Here are 9 crystals that contain antimony with their band gap, effective electron mass and effective hole mass. Every value comes from a TPSS calculation in VASP. We used structures already relaxed with PBE and did not relax them again.

```
crystal     structure  band gap (eV)  electron mass (mₑ)  hole mass (mₑ)
Ta3SbO10           Pm           1.69               0.958            2.34
Li2TaSbO6          R3           3.11               0.679            2.17
TaSbO5           Amm2           1.17               0.463            2.00
TiCdSbN          P3m1           0.50               0.446            0.98
Ag6BiSbSe6         R3           0.74               0.380            0.48
BiSbO4           Cmmm           0.90               0.365            0.70
PbSbAsO6         P312           2.04               0.357            0.66
B5Sb3As2          R3m           0.62               0.308            0.23
Al5Sb3As2         R3m           0.70               0.117            0.23
```

As the effective electron mass goes up, the effective hole mass mostly goes up with it. Ag6BiSbSe6 breaks this: its effective electron mass is larger than that of BiSbO4, 0.380 mₑ against 0.365 mₑ, yet its effective hole mass is smaller, 0.48 mₑ against 0.70 mₑ. Averaged over the 3 crystals that contain tantalum, the effective hole mass is 2.17 mₑ, against 0.55 mₑ for the rest.

These results do not settle whether every crystal here can be made. Some of them are only known on paper.